We calculated mean nearest-neighbour distance and density for 11 crystals of space group R3m. The method was CHGNet 0.3.0 and the program was the chgnet package. The results are collected in the table below. Unlike the other columns, the mean atomic mass was not computed. It is simply read off from the formula.

```
crystal,mean nearest-neighbour distance (Å),density (g/cm³),mean atomic mass (u)
Hf3N2,2.2376,13.304,112.7
Ga5Sb3As2,2.5710,5.263,86.4
CaBi2O4,2.3092,7.027,74.6
HfNbCN,2.2314,10.594,74.4
Ga4As3P,2.4366,4.860,66.8
Ga4InP5,2.3962,4.199,54.9
BaTiO3,2.0565,5.712,46.6
CaSnO3,2.1028,5.011,41.4
ZnSiN2,1.7968,4.670,30.4
Mg4Zn3O7,2.1341,4.877,29.0
NaCNO,1.5220,1.839,16.3
```

For the mean nearest-neighbour distance, the two ends of the range are Ga5Sb3As2 and NaCNO. Ga5Sb3As2 sits at the top with 2.5710 Å, and NaCNO sits at the bottom with 1.5220 Å. Compare the columns for mean atomic mass and mean nearest-neighbour distance. Where the mean atomic mass is higher, the mean nearest-neighbour distance is mostly larger too. The tendency does not hold everywhere. Take Hf3N2 and Ga4As3P. The mean atomic mass of Hf3N2 is 112.7 u and that of Ga4As3P is 66.8 u, so Hf3N2 has the higher mean atomic mass. Even so, the mean nearest-neighbour distance of Hf3N2 is smaller than that of Ga4As3P, 2.2376 Å compared with 2.4366 Å.